**Densities of crystals that contain niobium, computed values**

For 15 crystals that contain niobium, the densities given here were obtained from PBE+D3(BJ) calculations carried out with VASP 6.6.1. Unlike the other columns, the mean atomic mass is derived from the formula rather than calculated.

| crystal | structure | density (g/cm³) | mean atomic mass (u) |
|---|---|---|---|
| NbMoSe2S2 | R3m | 6.00 | 68.5 |
| NbTeSe | P3m1 | 7.22 | 99.8 |
| NbAlP2Cl2 | P2/m | 3.68 | 42.1 |
| NbWS4 | P-6m2 | 6.23 | 67.5 |
| NbW3Se4S4 | Cm | 7.98 | 90.7 |
| NbWSe4 | Cm | 8.11 | 98.8 |
| Nb2Mo2Se7S | P3m1 | 6.63 | 80.2 |
| NbMoI2N2 | P-6m2 | 7.69 | 78.4 |
| NbW2MoSe4S4 | P-6m2 | 7.36 | 83.4 |
| NbBiCl | R3m | 7.99 | 112.4 |
| NbBiI | P3m1 | 8.89 | 142.9 |
| NbReSe2S2 | P3m1 | 7.33 | 83.5 |
| NbRe3Se4S4 | Pm | 8.10 | 91.3 |
| NbPtS4 | C2/m | 6.12 | 69.4 |
| NbW3Se4S4 | P-6m2 | 7.98 | 90.7 |

Of all the crystals in the table, NbBiI shows the highest density (8.89 g/cm³) and NbAlP2Cl2 the lowest (3.68 g/cm³). The density and the mean atomic mass tend to rise together: where the density is higher, the mean atomic mass is mostly higher too.

NbW3Se4S4 (Cm) and NbTeSe go against this: NbW3Se4S4 (Cm) has the higher density of the two (7.98 g/cm³ against 7.22 g/cm³), yet its mean atomic mass is lower (90.7 u against 99.8 u). Density is the mean atomic mass over the volume per atom, so NbTeSe can be less dense than NbW3Se4S4 (Cm) while having heavier atoms only if they take up more room. They do, at 22.952 Å³ per atom against 18.867 Å³.